This table holds longitudinal speed of sound, bulk modulus, estimated Vickers hardness and transverse speed of sound of 18 crystals that contain tin, all worked out by calculation in tblite with GFN1-xTB. Whether every one of these crystals can actually be made is not something these calculations reveal. Some are known only on paper.

| crystal | structure | longitudinal speed of sound (km/s) | bulk modulus (GPa) | estimated Vickers hardness (GPa) | transverse speed of sound (km/s) |
|---|---|---|---|---|---|
| Ge3Sn | Cm | 4.46 | 68 | 4.4 | 2.33 |
| Si2GeSn3 | I-4m2 | 4.41 | 66 | 3.2 | 2.11 |
| Ge3Sn | Fmm2 | 4.22 | 65 | 3.0 | 1.97 |
| Si3GeSnC5 | C222_1 | 8.55 | 190 | 17.4 | 4.96 |
| Ge7Sn | Pmn2_1 | 4.51 | 68 | 4.3 | 2.34 |
| Si10GeSn | Cm | 6.95 | 82 | 6.4 | 3.85 |
| Si3Ge5Sn2 | R3m | 4.87 | 68 | 4.6 | 2.57 |
| Si5Ge6Sn | Pm | 5.47 | 74 | 5.3 | 2.96 |
| Si5Ge4SnC2 | Cm | 6.03 | 92 | 6.8 | 3.28 |
| Si5Sn | P2/m | 6.50 | 79 | 5.8 | 3.53 |
| SiGe9Sn2 | Cm | 4.66 | 69 | 4.6 | 2.46 |
| Si5Sn | Imm2 | 6.67 | 84 | 6.0 | 3.59 |
| Si4Ge7Sn3 | R3m | 4.75 | 66 | 4.3 | 2.48 |
| Si6Ge5Sn | P31m | 5.74 | 77 | 5.5 | 3.09 |
| Si5Sn3 | P3m1 | 5.01 | 66 | 4.0 | 2.58 |
| Si4GeSn | Pmma | 5.87 | 78 | 4.9 | 3.04 |
| Ge7Sn | Cm | 4.54 | 68 | 4.4 | 2.37 |
| Si3Ge3SnC | R3m | 5.35 | 91 | 4.0 | 2.46 |

As a rule, though with exceptions, a crystal with a higher transverse speed of sound here also has a higher longitudinal speed of sound. Si3Ge5Sn2 goes against this. Its transverse speed of sound is higher than that of Si3Ge3SnC (2.57 km/s against 2.46 km/s), yet its longitudinal speed of sound is lower (4.87 km/s against 5.35 km/s). Of the crystals listed, Si3GeSnC5 has the highest transverse speed of sound (4.96 km/s). The lowest belongs to Ge3Sn (Fmm2) (1.97 km/s).